Each row is one of 6 point defects in crystals that contain caesium, and the columns give the change in volume per atom and maximum gap near the Fermi level. The numbers are calculated, using PBE as implemented in CP2K.

```
crystal,crystal structure,defect,change in volume (%),max. gap near the Fermi level (eV)
CsK3Cl4,C2/m,"Ba-doped, cell of 32 atoms",1.30,4.664
CsAlO2,Fd-3m,"F-doped, cell of 32 atoms",2.49,3.788
CsPb2Br5,I4/mcm,"Rb-doped, cell of 32 atoms",-1.35,3.090
Cs2AgBiCl6,Fm-3m,"Si-doped, cell of 40 atoms",-2.39,1.514
CsCaYTe3,Cmcm,"S-doped, cell of 36 atoms",-1.46,1.444
Cs4PdPtC4,P-3m1,8.33% Ba,-2.05,1.334
```

Of all the crystals here, Ba-doped CsK3Cl4 has the largest maximum gap near the Fermi level, at 4.664 eV, and Cs4PdPtC4 with 8.33% Ba has the smallest, at 1.334 eV. In general, a larger maximum gap near the Fermi level comes with a larger change in volume per atom in this table, with some exceptions. Not every pair fits. For Ba-doped CsK3Cl4 the maximum gap near the Fermi level is 4.664 eV and for F-doped CsAlO2 it is 3.788 eV, so Ba-doped CsK3Cl4 is ahead there. Its change in volume per atom, however, is smaller: 1.30 % for Ba-doped CsK3Cl4, 2.49 % for F-doped CsAlO2.